## The ionisation energy, electron affinity and band gap of films with (100) faces

The table below lists the ionisation energy, electron affinity and band gap of 8 films with (100) faces, calculated with vdW-DF in SIESTA 5.4.2. The structures were taken from an earlier relaxation with PBEsol.

```json
[
  {"crystal": "GaIn2As3(100)", "crystal structure": "I-4m2", "film": "8.4 Å", "ionisation energy (eV)": 4.9, "electron affinity (eV)": 3.9, "band gap (eV)": 1.0},
  {"crystal": "SiGeO4(100)", "crystal structure": "P2_1", "film": "4.4 Å", "ionisation energy (eV)": 8.4, "electron affinity (eV)": 4.3, "band gap (eV)": 4.1},
  {"crystal": "SiGe4(100)", "crystal structure": "C2/m", "film": "17.2 Å, H-capped", "ionisation energy (eV)": 4.6, "electron affinity (eV)": 3.8, "band gap (eV)": 0.8},
  {"crystal": "MgSiO3(100)", "crystal structure": "C2/m", "film": "18.5 Å", "ionisation energy (eV)": 7.8, "electron affinity (eV)": 3.1, "band gap (eV)": 4.7},
  {"crystal": "Sr2ZrTiO6(100)", "crystal structure": "I4/m", "film": "11.2 Å", "ionisation energy (eV)": 6.0, "electron affinity (eV)": 2.9, "band gap (eV)": 3.0},
  {"crystal": "Si2Sn(100)", "crystal structure": "Imma", "film": "4.0 Å, H-capped", "ionisation energy (eV)": 5.0, "electron affinity (eV)": 3.5, "band gap (eV)": 1.5},
  {"crystal": "MgCd4Te3Se2(100)", "crystal structure": "I-4m2", "film": "9.0 Å", "ionisation energy (eV)": 5.4, "electron affinity (eV)": 3.7, "band gap (eV)": 1.6},
  {"crystal": "Pb5Te2Se3(100)", "crystal structure": "C2/m", "film": "19.1 Å", "ionisation energy (eV)": 4.7, "electron affinity (eV)": 3.8, "band gap (eV)": 0.9}
]
```

Among these crystals, SiGeO4(100) has the highest ionisation energy, at 8.4 eV, and SiGe4(100) the lowest, at 4.6 eV. In general, a larger band gap goes with a higher ionisation energy, although the trend is not strict. One counterexample is MgSiO3(100), whose band gap of 4.7 eV is larger than that of SiGeO4(100) (4.1 eV). Its ionisation energy of 7.8 eV is nevertheless lower than the 8.4 eV found for SiGeO4(100). The 3 crystals that contain oxygen have a mean ionisation energy of 7.4 eV, while the others average 4.9 eV.